Calculated defect formation energy and outward shift of the neighbours of point defects in crystals that contain silicon

We look at 15 point defects in crystals that contain silicon. The table gives their defect formation energy and outward shift of the neighbours. The values were calculated in VASP 6.6.1 with PBE.

```
crystal    crystal structure                                                                                defect  defect formation energy (eV)  mean outward shift of neighbours (Å)
SiC                   P6_3mc  Si vacancy (site 1 of 2), −1.5% biaxial strain in the (0001) plane, cell of 31 atoms                         6.868                                  0.21
Pd6Si2Ge                 P-6                                            Si vacancy (site 1 of 2), cell of 26 atoms                         2.561                                  0.07
ScVSi2S2                P4mm                                    S vacancy (next to 4 Sc and 1 V), cell of 23 atoms                         2.562                                  0.05
CoIrSi2                 P2_1                                                   Si-on-Co antisite, cell of 32 atoms                         3.528                                  0.04
SiSnC2                  P3m1                                            Sn vacancy (site 3 of 3), cell of 35 atoms                         5.605                                  0.02
Cr3Si                  Pm-3n                                                   Si-on-Cr antisite, cell of 32 atoms                         0.485                                  0.01
LiYAlSi2                Imm2                                                   Li-on-Al antisite, cell of 35 atoms                         0.021                                 -0.01
TaSi2                 P6_222                                                          Si vacancy, cell of 26 atoms                         2.126                                 -0.02
Si2GeN4               P2_1/m                                             N vacancy (site 4 of 4), cell of 27 atoms                         3.233                                 -0.05
Si                      Cmcm                                            Si vacancy (site 1 of 3), cell of 35 atoms                         3.506                                 -0.15
SiGe3O8                 Immm                                             O vacancy (site 2 of 3), cell of 35 atoms                         4.286                                 -0.17
Si7SnC8                   Pm                                      C-on-Si antisite (site 5 of 7), cell of 32 atoms                         4.302                                 -0.18
MoSi4C5                 P3m1                                      C-on-Si antisite (site 2 of 4), cell of 40 atoms                         3.895                                 -0.19
TaInSi2O8              I-4m2                                             O vacancy (2-fold site), cell of 35 atoms                         5.474                                 -0.19
SiGe                  Pmc2_1                                  Si vacancy (next to 3 Ge and 1 Si), cell of 23 atoms                         2.656                                 -0.33
```

Of all the crystals, the Si vacancy in SiC has the largest outward shift of the neighbours. It is 0.21 Å. At the other end stands the Si vacancy in SiGe, with -0.33 Å. Sort the crystals by outward shift of the neighbours. The defect formation energy then rises and falls without a clear trend. All defects here are neutral, and the energies refer to exchange of atoms with the pure elements.